**Crystals of space group P4/mmm: Young's modulus and elastic constant C13**

For 8 crystals of space group P4/mmm, the Young's modulus and elastic constant C13 were calculated with r2SCAN using VASP 6.6.1, and the results are given below. Mean atomic masses were taken from the formulas and did not come from the calculations.

```
crystal  Young's modulus (GPa)  C13 (GPa)  mean atomic mass (u)
La2PN                   142.23       47.3                    81
SnSF2                    96.21        3.9                    47
ZrMoCN                  427.32      108.9                    53
CdPd                    113.18      120.5                   109
GeSnTe2                  84.68        0.2                   112
NiIr                    366.33      243.1                   125
NbRu                    167.48      200.9                    97
HfTaB2                  339.43       84.7                    95
```

Crystals with a higher Young's modulus mostly had a higher elastic constant C13 as well. ZrMoCN was an exception when compared with NbRu. Its Young's modulus was higher, 427.32 GPa against 167.48 GPa, and yet its elastic constant C13 was lower, 108.9 GPa against 200.9 GPa. At 427.32 GPa, ZrMoCN showed the highest Young's modulus of the table. GeSnTe2 showed the lowest Young's modulus, at 84.68 GPa.